Table of defect formation energy and outward shift of the neighbours for point defects in crystals that contain germanium

Calculated defect formation energy and outward shift of the neighbours for 8 point defects in crystals that contain germanium. Method: LDA. Code: CP2K.

| crystal | crystal structure | defect | defect formation energy (eV) | mean outward shift of neighbours (Å) |
|---|---|---|---|---|
| GeBiSbTe4 | R3m | Te-on-Sb antisite, cell of 28 atoms | 0.823 | 0.045 |
| Mg4SiGe | P4/mmm | Ge-on-Si antisite, cell of 24 atoms | -0.492 | 0.000 |
| Si5Ge3 | P3m1 | Ge-on-Si antisite (site 3 of 5), cell of 32 atoms | -0.097 | 0.028 |
| GeSeS | – | S vacancy, sheet, cell of 35 atoms | 0.813 | 0.280 |
| SiGe | Imm2 | Ge vacancy, −1% biaxial strain in the (001) plane, cell of 31 atoms | 3.362 | -0.220 |
| Ge3Sn | P3m1 | Sn-on-Ge antisite (site 5 of 6), cell of 32 atoms | 0.197 | 0.104 |
| Ge3TeSeS | P3m1 | S-on-Te antisite, cell of 24 atoms | -0.503 | -0.100 |
| Si3Ge | C2 | Si-on-Ge antisite, cell of 24 atoms | 0.515 | -0.030 |

- Outward shift of the neighbours runs from -0.220 Å for the Ge vacancy in SiGe up to 0.280 Å for the S vacancy in GeSeS.
- No clear link between defect formation energy and outward shift of the neighbours in this table.
- Of these crystals, 4 contain silicon. Their outward shifts of the neighbours average -0.056 Å, against 0.082 Å for the others.
- Similar defect formation energy, different outward shift of the neighbours: the Te-on-Sb antisite in GeBiSbTe4 (0.823 eV, 0.045 Å) and the S vacancy in GeSeS (0.813 eV, 0.280 Å).

The defect energies use the pure elements as the source and sink of atoms. All defects are neutral.